Below are 12 crystals that contain vanadium with their volume per atom and density of states at the Fermi level, each calculated with PBEsol using the unnamed plane-wave code.

```
crystal            volume per atom (Å³)  DOS at the Fermi level (states/eV per atom)
Nb3VN4 (Imm2)                      10.1                                        0.134
VPb2BiO6 (P4/mmm)                  14.0                                        0.172
V2O3 (R-3c)                         9.4                                        0.188
VPb2AsO6 (P4/mmm)                  11.8                                        0.244
VB (rock salt)                      9.5                                        0.266
VNiCu (Imm2)                       11.4                                        0.680
VCoCu (Imm2)                       11.2                                        0.719
TaVSi2 (R-3m)                      15.3                                        0.772
VH (rock salt)                      7.4                                        0.796
VSi (rock salt)                    14.1                                        0.985
VO (rock salt)                      8.8                                        1.131
V3Ga (Pm-3n)                       13.2                                        2.093
```

Knowing the volume per atom of a crystal here tells you little about its density of states at the Fermi level. For VPb2BiO6 and VSi, the volume per atom hardly differs (14.0 Å³ against 14.1 Å³), whereas the density of states at the Fermi level does (0.172 states/eV per atom against 0.985 states/eV per atom). Of all the crystals listed, V3Ga has the highest density of states at the Fermi level (2.093 states/eV per atom) and Nb3VN4 the lowest (0.134 states/eV per atom).